Listed are 8 crystals of space group R-3m together with their density and mean nearest-neighbour distance. The numbers come from calculations with MACE-MPA-0, run in MACE. Unlike the other columns, the mean atomic mass comes from the formula alone and needs no calculation.

| crystal | density (g/cm³) | mean atomic mass (u) | mean nearest-neighbour distance (Å) |
|---|---|---|---|
| Al2NiB6 | 4.0 | 19.7 | 1.910 |
| HfAlC2 | 8.3 | 57.4 | 2.238 |
| Ti2SiC | 4.3 | 34.0 | 2.265 |
| Rh3Pb2S2 | 9.6 | 112.5 | 2.492 |
| Al3Cu | 4.0 | 36.1 | 2.654 |
| KCrSe2 | 4.3 | 62.3 | 2.756 |
| CdHg | 10.5 | 156.5 | 3.071 |
| HfSn | 11.0 | 148.6 | 3.098 |

Crystals with a larger mean nearest-neighbour distance tend to have a higher mean atomic mass as well, though the trend has exceptions. A case that breaks the pattern is Ti2SiC. Its mean nearest-neighbour distance of 2.265 Å is larger than the 2.238 Å of HfAlC2, and yet its mean atomic mass, at 34.0 u, is lower than the 57.4 u of HfAlC2. Of all entries, HfSn has the largest mean nearest-neighbour distance (3.098 Å) and Al2NiB6 has the smallest mean nearest-neighbour distance (1.910 Å).